Calculated ionisation energy, electron affinity and minimum direct gap for 11 films with (010) faces are tabulated here. Method: PBE+D3, program: CP2K 2026.2. These calculations use structures previously relaxed with PBEsol.

| crystal | crystal structure | film | ionisation energy (eV) | electron affinity (eV) | minimum direct gap (eV) |
|---|---|---|---|---|---|
| Hg6Te5Se(010) | Cm | 13.7 Å | 4.758 | 4.49 | 0.27 |
| Al2GaIn3N6(010) | Cm | 10.0 Å | 5.152 | 4.34 | 0.95 |
| KHS(010) | P2_1/m | 9.7 Å | 4.913 | 1.75 | 3.16 |
| MgZn3O4(010) | Cm | 8.1 Å | 5.855 | 4.12 | 1.74 |
| SiGe2Sn(010) | Fmm2 | 4.9 Å, H-capped | 5.054 | 3.66 | 1.87 |
| Ge2SiN4(010) | P2_1/m | 7.6 Å | 5.911 | 4.88 | 1.03 |
| CsPbBr3(010) | Pnma | 6.8 Å | 5.763 | 2.28 | 3.48 |
| Ge7C(010) | Cm | 3.8 Å | 4.996 | 4.33 | 0.80 |
| SnO2(010) | Pbca | 14.5 Å | 8.226 | 6.90 | 1.44 |
| AlGaInAs3(010) | Imm2 | 8.2 Å | 5.004 | 4.00 | 1.20 |
| InAlN2(010) | Pna2_1 | 6.6 Å | 5.548 | 4.20 | 1.34 |

CsPbBr3(010) has the largest minimum direct gap (3.48 eV), Hg6Te5Se(010) the smallest (0.27 eV). Crystals with a larger minimum direct gap mostly have a smaller electron affinity. SnO2(010) and Ge7C(010) run against this: SnO2(010) has the larger minimum direct gap (1.44 eV against 0.80 eV), yet its electron affinity is larger, 6.90 eV against 4.33 eV.